**Films with (100) faces compared by density of states near the Fermi level and surface energy**

The table lists 13 films with (100) faces with their density of states near the Fermi level and surface energy. We calculate all values with PBEsol in Quantum ESPRESSO.

```json
[
  {"crystal": "CoB(100)", "crystal structure": "Pnma", "film": "5.1 Å", "DOS within 0.2 eV of the Fermi level (states/eV per atom)": 0.8, "surface energy (J/m²)": 3.481},
  {"crystal": "Hf4ZnAu(100)", "crystal structure": "C2/m", "film": "22.7 Å", "DOS within 0.2 eV of the Fermi level (states/eV per atom)": 1.0, "surface energy (J/m²)": 2.754},
  {"crystal": "Fe3Ni2(100)", "crystal structure": "C2/m", "film": "17.0 Å", "DOS within 0.2 eV of the Fermi level (states/eV per atom)": 1.0, "surface energy (J/m²)": 2.491},
  {"crystal": "Hf2Mo2CN(100)", "crystal structure": "Cmmm", "film": "13.9 Å", "DOS within 0.2 eV of the Fermi level (states/eV per atom)": 0.7, "surface energy (J/m²)": 2.347},
  {"crystal": "FeCoNi(100)", "crystal structure": "C2/m", "film": "18.1 Å", "DOS within 0.2 eV of the Fermi level (states/eV per atom)": 0.9, "surface energy (J/m²)": 2.336},
  {"crystal": "Zr5HfAgAu2(100)", "crystal structure": "Fmm2", "film": "9.2 Å", "DOS within 0.2 eV of the Fermi level (states/eV per atom)": 1.2, "surface energy (J/m²)": 1.869},
  {"crystal": "Hf4N3(100)", "crystal structure": "I4/mmm", "film": "6.7 Å", "DOS within 0.2 eV of the Fermi level (states/eV per atom)": 0.5, "surface energy (J/m²)": 1.779},
  {"crystal": "MoP2(100)", "crystal structure": "C2/m", "film": "11.1 Å", "DOS within 0.2 eV of the Fermi level (states/eV per atom)": 0.4, "surface energy (J/m²)": 1.742},
  {"crystal": "Cd3Os4Si3(100)", "crystal structure": "C2/m", "film": "7.0 Å", "DOS within 0.2 eV of the Fermi level (states/eV per atom)": 0.9, "surface energy (J/m²)": 1.524},
  {"crystal": "LaCoCuGe2(100)", "crystal structure": "I-4m2", "film": "4.1 Å", "DOS within 0.2 eV of the Fermi level (states/eV per atom)": 0.6, "surface energy (J/m²)": 1.317},
  {"crystal": "CaPd2Ge2(100)", "crystal structure": "I4/mmm", "film": "6.4 Å", "DOS within 0.2 eV of the Fermi level (states/eV per atom)": 0.5, "surface energy (J/m²)": 1.144},
  {"crystal": "Ag3Sn(100)", "crystal structure": "Pmmn", "film": "9.6 Å", "DOS within 0.2 eV of the Fermi level (states/eV per atom)": 0.3, "surface energy (J/m²)": 0.760},
  {"crystal": "HgTe(100)", "crystal structure": "I-4m2", "film": "8.8 Å", "DOS within 0.2 eV of the Fermi level (states/eV per atom)": 0.4, "surface energy (J/m²)": 0.191}
]
```

- Crystals with a higher density of states near the Fermi level mostly have a higher surface energy as well.
- CoB(100) has a density of states near the Fermi level of 0.8 states/eV per atom and a surface energy of 3.481 J/m². Zr5HfAgAu2(100) has a higher density of states near the Fermi level, 1.2 states/eV per atom. Its surface energy, 1.869 J/m², is nonetheless lower. This pair goes against the trend.
- Cd3Os4Si3(100) and Hf2Mo2CN(100) give one more counterexample. Here Cd3Os4Si3(100) has the higher density of states near the Fermi level: 0.9 states/eV per atom versus 0.7 states/eV per atom. But the surface energy of Cd3Os4Si3(100) is 1.524 J/m², and that value is lower than the 2.347 J/m² of Hf2Mo2CN(100).
- The density of states near the Fermi level ranges from 0.3 states/eV per atom for Ag3Sn(100) to 1.2 states/eV per atom for Zr5HfAgAu2(100).